Below are 9 films that contain sulfur. Their surface energy and minimum direct gap come from PBE calculations carried out in GPAW 26.7.0.

| crystal | crystal structure | film | surface energy (J/m²) | minimum direct gap (eV) |
|---|---|---|---|---|
| HfTiS4(010) | Pc | 18.6 Å | 0.8 | 0.821 |
| In4SeS5(100) | C2 | 4.9 Å | 0.3 | 0.876 |
| SnS2(001) | Fd-3m | 10.5 Å | 0.3 | 0.898 |
| Al2CS(11-20) | R3m | 6.9 Å | 1.2 | 1.162 |
| CdS(110) | zinc blende | 6.2 Å | 0.4 | 1.738 |
| ZnS2(001) | Pa-3 | 9.0 Å | 0.2 | 1.800 |
| SrS(110) | rock salt | 16.9 Å | 0.8 | 2.200 |
| KLi2PS4(100) | I-42m | 16.3 Å | 0.2 | 2.391 |
| BeS(110) | zinc blende | 20.7 Å | 0.6 | 3.294 |

No clear link between minimum direct gap and surface energy can be seen in these values. The minimum direct gap ranges from 0.821 eV for HfTiS4(010) to 3.294 eV for BeS(110).